**Table of substitution energy and maximum atomic spin moment for point defects in crystals that contain magnesium**

Here we report calculated substitution energy and maximum atomic spin moment for 13 point defects in crystals that contain magnesium. All values come from r2SCAN calculations run in the unnamed code.

| crystal | crystal structure | defect | substitution energy (eV) | max. spin moment of an atom (μB) |
|---|---|---|---|---|
| MgGeP2 | I-42d | Bi-doped, cell of 40 atoms | 3.4 | 0.175 |
| MgAlInSe4 | I-4 | Ge-doped, cell of 56 atoms | 2.9 | 0.169 |
| MgSiP2 | I-42d | Ge-doped, cell of 40 atoms | 2.0 | 0.251 |
| MgSe | zinc blende | Mo-doped, cell of 54 atoms | 4.7 | 2.913 |
| MgF2 | rutile | S-doped, cell of 24 atoms | 7.0 | 0.532 |
| La2MgGeO6 | R-3 | Al-doped, cell of 40 atoms | -1.3 | 0.066 |
| Mg2ZnCd2S5 | Imm2 | As-doped, cell of 30 atoms | 3.1 | 0.376 |
| MgO | rock salt | Rh-doped, cell of 54 atoms | 5.9 | 0.737 |
| Mg2InPN4 | Pmn2_1 | Ge-doped, cell of 64 atoms | 1.4 | 0.117 |
| MgCdSiSnO6 | R3 | Au-doped, cell of 40 atoms | 8.3 | 0.461 |
| MgZn7O8 | P3m1 | P-doped, cell of 48 atoms | 5.0 | 0.270 |
| MgTi2O5 | Cmcm | Cu-doped, cell of 48 atoms | 5.2 | 0.695 |
| MgZn5O6 | Cm | Ag-doped, cell of 36 atoms | 4.2 | 0.264 |

Au-doped MgCdSiSnO6 has the highest substitution energy in the table, at 8.3 eV, and Al-doped La2MgGeO6 has the lowest substitution energy, at -1.3 eV. Crystals with a larger maximum atomic spin moment mostly show a higher substitution energy too, although not every pair need follow this. Mo-doped MgSe and Au-doped MgCdSiSnO6 run against this pattern. Mo-doped MgSe has the larger maximum atomic spin moment (2.913 μB vs. 0.461 μB), and still its substitution energy, 4.7 eV, is lower than the 8.3 eV found for Au-doped MgCdSiSnO6. The mean substitution energy is 2.3 eV among the 3 entries that contain phosphorus and 4.5 eV among those that do not.

We treat the defects as neutral and take their energies with respect to exchanging atoms with the pure elements.